Crystals of space group Pm: mean nearest-neighbour distance and shear modulus

This table covers mean nearest-neighbour distance and shear modulus for 9 crystals of space group Pm. The numbers come from calculations. They were run in UPET with PET-OMAD-S.

| crystal | mean nearest-neighbour distance (Å) | shear modulus (GPa) |
|---|---|---|
| Hf2Ta3V3C8 | 2.12 | 166.7 |
| Zr3Hf5C2N6 | 2.25 | 151.7 |
| Si9GeC2 | 2.09 | 66.8 |
| Zr2PdPtSi4 | 2.57 | 60.5 |
| Ga7BP8 | 2.23 | 53.1 |
| TiPd2PtSi3Ge | 2.47 | 45.8 |
| TaNbSe3 | 2.56 | 43.1 |
| Al4Ga3In3Sb10 | 2.68 | 25.0 |
| BaCaSb4 | 3.07 | 20.4 |

The top value of the mean nearest-neighbour distance belongs to BaCaSb4: 3.07 Å. The bottom value belongs to Si9GeC2: 2.09 Å. There is an inverse trend here. Where the shear modulus is higher, the mean nearest-neighbour distance is mostly smaller. Zr2PdPtSi4 and TiPd2PtSi3Ge break this trend. Zr2PdPtSi4 has the higher shear modulus of the two, 60.5 GPa against 45.8 GPa. Yet its mean nearest-neighbour distance is larger: 2.57 Å against 2.47 Å.